## Computed work function, mean nearest-neighbour distance and density of states near the Fermi level for single layers

Below are 7 single layers with their work function, mean nearest-neighbour distance and density of states near the Fermi level, calculated with PBEsol using the unnamed plane-wave code.

```
crystal   work function (eV)  mean nearest-neighbour distance (Å)  DOS within 0.2 eV of the Fermi level (states/eV per atom)
ReTeSe                 3.687                                 2.54                                                       0.80
Ta4MoS10               5.912                                 2.44                                                       0.49
HfVS4                  5.773                                 2.40                                                       0.47
ZrSnTe4                5.236                                 2.89                                                       0.34
NbWSe4                 5.394                                 2.54                                                       0.59
ReMoTe4                4.426                                 2.68                                                       0.36
Ta3NbS8                6.022                                 2.46                                                       0.72
```

The mean nearest-neighbour distance is largest for ZrSnTe4 (2.89 Å) and smallest for HfVS4 (2.40 Å). Crystals with a larger work function tend to have a smaller mean nearest-neighbour distance. ZrSnTe4 and ReTeSe go against this. ZrSnTe4 has the larger work function (5.236 eV against 3.687 eV), yet its mean nearest-neighbour distance is larger (2.89 Å against 2.54 Å).